The ionisation energy and minimum direct gap of 8 single layers are listed below. They were computed with the unnamed code, using r2SCAN+SOC.

```
crystal	ionisation energy (eV)	minimum direct gap (eV)
WMoSe4	5.28	1.4
WMoS4	5.92	1.7
SiF4	11.24	8.6
WMoTe4	4.75	0.9
GeF4	11.23	6.0
HfSe2	6.61	1.5
TiS2	6.08	0.6
Bi2Te3	5.50	0.5
```

At the top of the range in ionisation energy stands SiF4, with 11.24 eV. At the bottom stands WMoTe4, with 4.75 eV. Most crystals with a larger minimum direct gap also have a higher ionisation energy. The rule is not strict.

The tendency fails for WMoSe4 and TiS2. Of the two, WMoSe4 has the larger minimum direct gap, with 1.4 eV against 0.6 eV. But the ionisation energy of WMoSe4 is lower: 5.28 eV against 6.08 eV. Among the crystals, 3 contain molybdenum. Their mean ionisation energy is 5.32 eV, against 8.13 eV for the rest.